The surface energy and mean nearest-neighbour distance shown here were obtained from PET-OMat-S+D3(BJ) calculations in UPET 0.3.1 for 12 films with (100) faces that contain arsenic.

<table>
<tr><th>crystal</th><th>crystal structure</th><th>film</th><th>surface energy (J/m²)</th><th>mean nearest-neighbour distance (Å)</th></tr>
<tr><td>AlGa2As2N(100)</td><td>I-4m2</td><td>5.7 Å</td><td>0.938</td><td>2.20</td></tr>
<tr><td>Ga6Sb2AsP3(100)</td><td>C2</td><td>6.1 Å</td><td>0.761</td><td>2.41</td></tr>
<tr><td>Al4GaAs5(100)</td><td>Imm2</td><td>4.0 Å</td><td>0.786</td><td>2.41</td></tr>
<tr><td>Ga3SbAs2(100)</td><td>I-4m2</td><td>4.2 Å</td><td>0.630</td><td>2.46</td></tr>
<tr><td>AlGa2SbAs2(100)</td><td>I-4m2</td><td>8.4 Å</td><td>0.774</td><td>2.49</td></tr>
<tr><td>AlGa4As5(100)</td><td>I-4</td><td>9.0 Å</td><td>1.060</td><td>2.50</td></tr>
<tr><td>NbAsP(100)</td><td>C2/m</td><td>4.0 Å</td><td>1.708</td><td>2.52</td></tr>
<tr><td>AlGa2Sb2As(100)</td><td>Imm2</td><td>8.6 Å</td><td>0.725</td><td>2.56</td></tr>
<tr><td>GaIn2SbAs2(100)</td><td>Imm2</td><td>8.6 Å</td><td>0.646</td><td>2.56</td></tr>
<tr><td>Ga3Sb2As(100)</td><td>I-4m2</td><td>6.3 Å</td><td>0.706</td><td>2.57</td></tr>
<tr><td>NbAs2(100)</td><td>C2/m</td><td>16.4 Å</td><td>1.742</td><td>2.61</td></tr>
<tr><td>K2NiAs2(100)</td><td>Cmcm</td><td>12.8 Å</td><td>0.462</td><td>2.72</td></tr>
</table>

At the top end, the mean nearest-neighbour distance of K2NiAs2(100) was 2.72 Å. At the bottom end was AlGa2As2N(100), with a mean nearest-neighbour distance of 2.20 Å. Across the table, the mean nearest-neighbour distance did not follow the surface energy in any clear way.